Here we have 11 crystals of two elements, and for each one the table lists the volume per atom, minimum optical phonon frequency and density, all calculated with r2SCAN in the unnamed code.

```
crystal           volume per atom (Å³)  min. optical phonon at Γ (cm⁻¹)  density (g/cm³)
ThHg2 (P6_3/mmc)                25.875                             57.8           13.546
TaSi2 (P6_222)                  14.406                            110.4            9.111
In3Cu2 (P-3m1)                  19.251                             66.1            8.135
TiNb3 (P4/mmm)                  17.765                             97.0            7.632
CrB (Cmcm)                       8.209                            288.8            6.352
Ge11Sn (P3m1)                   23.820                             37.5            5.331
InI (Cmcm)                      37.837                             17.9            5.304
Si7Sn5 (P3m1)                   25.929                             33.0            4.217
Si3As4 (P31c)                   23.283                             59.0            3.912
Ga2S3 (Imm2)                    21.926                             87.3            3.569
Si11Sn (P3m1)                   21.208                             53.0            2.790
```

On the whole, minimum optical phonon frequency and volume per atom pull in opposite directions, in the sense that crystals whose minimum optical phonon frequency is higher mostly have a smaller volume per atom. Not every pair fits. With 59.0 cm⁻¹, Si3As4 has a higher minimum optical phonon frequency than Si11Sn (53.0 cm⁻¹), and still its volume per atom of 23.283 Å³ is larger than that of Si11Sn, 21.208 Å³. If we look down the volume per atom column, InI has the largest volume per atom, 37.837 Å³, while CrB has the smallest volume per atom, 8.209 Å³.